Each of the 9 silicon vacancies in crystals that contain oxygen below is given with its gap between filled and empty levels, maximum atomic spin moment and defect formation energy. These were calculated with PBEsol in VASP.

| crystal | crystal structure | defect | gap between filled and empty levels (eV) | max. spin moment of an atom (μB) | defect formation energy (eV) |
|---|---|---|---|---|---|
| Y2SiGeO7 | Cm | Si vacancy, cell of 54 atoms | 0.265 | 0.945 | 15.935 |
| LuYSi2O7 | C2 | Si vacancy, cell of 32 atoms | 0.215 | 0.780 | 16.064 |
| Y2Si2O7 | C2/m | Si vacancy, cell of 32 atoms | 0.754 | 0.789 | 14.323 |
| YTaSi2O8 | I-4 | Si vacancy (site 1 of 2), cell of 23 atoms | 0.041 | 0.569 | 13.841 |
| Zr3SiO8 | P-43m | Si vacancy, cell of 47 atoms | 0.000 | 0.496 | 14.538 |
| Si2CO6 | C2 | Si vacancy, cell of 35 atoms | 0.072 | 0.743 | 14.777 |
| ScInSi2O7 | C2 | Si vacancy, cell of 32 atoms | 0.000 | 0.730 | 15.439 |
| SiO2 | Ima2 | Si vacancy, cell of 35 atoms | 0.378 | 0.761 | 16.289 |
| Al2SiO5 | P-1 | Si vacancy (site 1 of 2), cell of 31 atoms | 0.102 | 0.731 | 15.206 |

At 0.945 μB, the maximum atomic spin moment of the Si vacancy in Y2SiGeO7 is the largest here. The maximum atomic spin moment of the Si vacancy in Zr3SiO8, 0.496 μB, is the smallest. In general, the larger the gap between filled and empty levels, the larger the maximum atomic spin moment. This does not hold for the Si vacancy in Y2Si2O7 and the Si vacancy in Y2SiGeO7. The Si vacancy in Y2Si2O7 has the larger gap between filled and empty levels of the two, 0.754 eV against 0.265 eV. Its maximum atomic spin moment of 0.789 μB is smaller than the 0.945 μB of the Si vacancy in Y2SiGeO7. The energies are for neutral defects. The reference for exchanged atoms is the pure elements.